# Calculated gap between filled and empty levels and maximum atomic spin moment across point defects in crystals that contain silicon

We computed gap between filled and empty levels and maximum atomic spin moment with PBEsol in CP2K 2026.2 for 10 point defects in crystals that contain silicon, and the table gives the results. The crystal structures had been relaxed beforehand, using r2SCAN.

```
crystal	crystal structure	defect	gap between filled and empty levels (eV)	max. spin moment of an atom (μB)
SiGe4SnN8	I-4	Al-doped, cell of 28 atoms	0.00	0.14
HfSiC2	P-4m2	B-doped, cell of 32 atoms	0.00	0.54
ZrSi4GeN8	I-4	N vacancy (next to 2 Si), cell of 27 atoms	0.09	0.30
HfSi2Ge2SnN8	P1	Ge vacancy (site 1 of 2), cell of 27 atoms	0.14	0.64
MgSiP2	I-42d	Ge-doped, cell of 40 atoms	0.23	0.61
Si2GeSnO8	P1	B-doped, cell of 24 atoms	0.35	0.49
ZnSiO3	Imm2	8.33% N	0.46	0.75
Si5GeN8	Cc	N vacancy (site 4 of 8), cell of 27 atoms	0.49	0.47
Mg2SiO4	spinel	Sb-doped, cell of 56 atoms	0.54	0.77
HfSiO4	I4_1/amd	Ru-doped, cell of 48 atoms	0.63	2.96
```

There is a clear tendency in the table for a larger maximum atomic spin moment to come with a larger gap between filled and empty levels. Look at the Ge vacancy in HfSi2Ge2SnN8 and the N vacancy in Si5GeN8 to see that the rule is not strict: the Ge vacancy in HfSi2Ge2SnN8 has a larger maximum atomic spin moment (0.64 μB against 0.47 μB), but a smaller gap between filled and empty levels (0.14 eV against 0.49 eV).